The shear modulus and bulk modulus given here for 16 crystals of space group I-4m2 come from PET-OMAD-S+D3(BJ) calculations in UPET 0.3.1. The mean atomic mass is not calculated but follows from the formula.

| crystal | mean atomic mass (u) | shear modulus (GPa) | bulk modulus (GPa) |
|---|---|---|---|
| AlGa2N3 | 35 | 103.90 | 193.0 |
| B5SbAs2P2 | 39 | 106.47 | 142.1 |
| AlGa2P3 | 43 | 43.93 | 85.2 |
| YSc2InN4 | 44 | 125.90 | 186.7 |
| Al5SbAs2P2 | 47 | 35.06 | 74.0 |
| Ga4InP5 | 55 | 40.80 | 81.2 |
| Al2BSbAs2 | 56 | 37.03 | 77.2 |
| AlGa2As2P | 58 | 38.14 | 75.8 |
| Al2BSb2As | 64 | 35.75 | 71.9 |
| AlGa2As3 | 65 | 37.02 | 70.1 |
| Al2InSb2As | 81 | 23.19 | 56.9 |
| AlGa2Sb3 | 89 | 27.25 | 54.1 |
| In5SbAs2P2 | 91 | 24.52 | 59.4 |
| Ga4InSb3As2 | 91 | 25.30 | 56.4 |
| Mg3ZnCd4Te8 | 101 | 12.31 | 42.8 |
| MgZn3Cd4Te8 | 106 | 16.18 | 46.7 |

As a rule, the shear modulus is higher where the bulk modulus is higher. The tendency fails for Al5SbAs2P2 compared with AlGa2As3: bulk modulus 74.0 GPa against 70.1 GPa, yet shear modulus 35.06 GPa against 37.02 GPa, so its shear modulus is lower despite its higher bulk modulus. YSc2InN4 has the highest shear modulus in the table (125.90 GPa), Mg3ZnCd4Te8 the lowest shear modulus (12.31 GPa).

These calculations say nothing about whether every crystal listed can be made. Some of them exist only on paper.